### Computed substitution energy, distance to the site's neighbours and change in volume per atom for point defects in crystals that contain aluminium

Each row is one of 17 point defects in crystals that contain aluminium, and the columns give its substitution energy, distance to the site's neighbours and change in volume per atom as calculated with PET-OMat-S using UPET.

```
crystal      crystal structure                      defect  substitution energy (eV)  mean distance to neighbours (Å)  change in volume (%)
CdAl2O4                 spinel  Ga-doped, cell of 56 atoms                    -1.149                           1.9045                -1.593
Ti3VAl2C2                 P3m1  Mn-doped, cell of 32 atoms                     1.236                           1.9988                -1.531
Al2O3                     C2/m  Er-doped, cell of 60 atoms                     0.614                           2.0508                 2.241
GaAlN2                    P3m1  Ge-doped, cell of 48 atoms                     6.198                           2.2659                 3.512
Ba2TaAlO6               P4/mmm  Cd-doped, cell of 40 atoms                     4.570                           2.3171                 7.270
AlP                zinc blende  Ge-doped, cell of 32 atoms                     1.396                           2.3755                -0.324
AlInS3                     R32  Ge-doped, cell of 30 atoms                     1.148                           2.5933                -0.720
Al3GaSb2As2               Fmm2  Ge-doped, cell of 32 atoms                     0.840                           2.6186                 0.265
Al2Cu                   I4/mcm  Ag-doped, cell of 24 atoms                     0.745                           2.6577                 2.573
Al3CoCu                   P3m1  Au-doped, cell of 30 atoms                    -0.201                           2.6738                 1.631
AlRu                 CsCl type  Ag-doped, cell of 32 atoms                     0.358                           2.7044                 0.817
Al2In3P5                   R3m  Pb-doped, cell of 30 atoms                     1.780                           2.7472                 2.730
MgZnAl4S8                F-43m  Pb-doped, cell of 28 atoms                     3.043                           2.7479                 4.159
NbAl10W                   P312  Si-doped, cell of 48 atoms                     0.497                           2.7964                -0.348
TiAlCo4                  F-43m  Pb-doped, cell of 24 atoms                     2.023                           2.8705                 2.786
Zr3AlIn2                P4/mmm  Zn-doped, cell of 24 atoms                     0.452                           3.0010                -0.259
BaHfAl4                  F-43m  Ti-doped, cell of 24 atoms                     0.310                           3.3426                -0.134
```

Compare the distance to the site's neighbours and change in volume per atom columns: no clear pattern links them.